The table that follows gathers 14 crystals of three elements together with their transverse speed of sound and mean nearest-neighbour distance. The values are not measured but calculated, with PET-MAD-S 1.6 as implemented in UPET.

```
crystal,transverse speed of sound (km/s),mean nearest-neighbour distance (Å)
CsRbBr2 (R-3m),1.36,3.526
ZnHg2Te3 (Imm2),1.49,2.713
ZrHfRe4 (P6_3mc),1.58,2.739
Na2AuSn (F-43m),1.64,3.015
GaCuTe2 (R3m),1.97,2.570
CsK3Cl4 (Pm-3m),2.04,3.267
Ge4TeS3 (Pm-3m),2.62,2.797
Ga7As6P (R3),2.84,2.424
Ge3Sn3N8 (C2),3.34,1.886
TaNbC2 (P3m1),3.45,2.232
Al3Ga4P7 (R3m),3.79,2.362
ScIn3N4 (Pm-3m),3.87,2.307
Ti2Ta3C5 (I4/mmm),3.90,2.171
Al2GaP3 (I-4m2),4.04,2.367
```

By and large, mean nearest-neighbour distance and transverse speed of sound run against each other in this table. I note an exception in Al2GaP3 and Ge3Sn3N8. Although Al2GaP3 has a larger mean nearest-neighbour distance (2.367 Å) than Ge3Sn3N8 (1.886 Å), its transverse speed of sound of 4.04 km/s is higher than the 3.34 km/s found for Ge3Sn3N8. I find another exception in CsK3Cl4 and ZnHg2Te3. With a mean nearest-neighbour distance of 3.267 Å, CsK3Cl4 exceeds ZnHg2Te3 (2.713 Å), but the transverse speed of sound of CsK3Cl4, 2.04 km/s, is higher than the 1.49 km/s found for ZnHg2Te3. The largest mean nearest-neighbour distance in the table belongs to CsRbBr2 and the smallest to Ge3Sn3N8.